So far I have finished 6 crystals that contain gallium. The table shows their band gap, estimated Vickers hardness and Poisson's ratio, all calculated with PBE in VASP.

```
crystal              band gap (eV)  estimated Vickers hardness (GPa)  Poisson's ratio
GaInSb2 (P3m1)                0.00                              3.29             0.27
AlGaIn2Sb4 (Cm)               0.00                              3.52             0.26
Ga2InAs2P (P3m1)              0.00                              5.33             0.25
Al2Ga2Sb3As (Pm)              0.23                              4.67             0.25
Al2Ga2SbAs2P (Amm2)           0.27                              5.74             0.24
GaP (wurtzite)                1.29                              7.63             0.23
```

Among the crystals that contain indium, 3 in all, the band gap averages 0.00 eV, against 0.60 eV for the others. On the whole, a smaller band gap is mostly found in the crystals whose Poisson's ratio is higher. With PBE, calculated band gaps usually come out smaller than the measured values. Whether all of these crystals can actually be made is not shown by calculations like these, and some of them exist only on paper.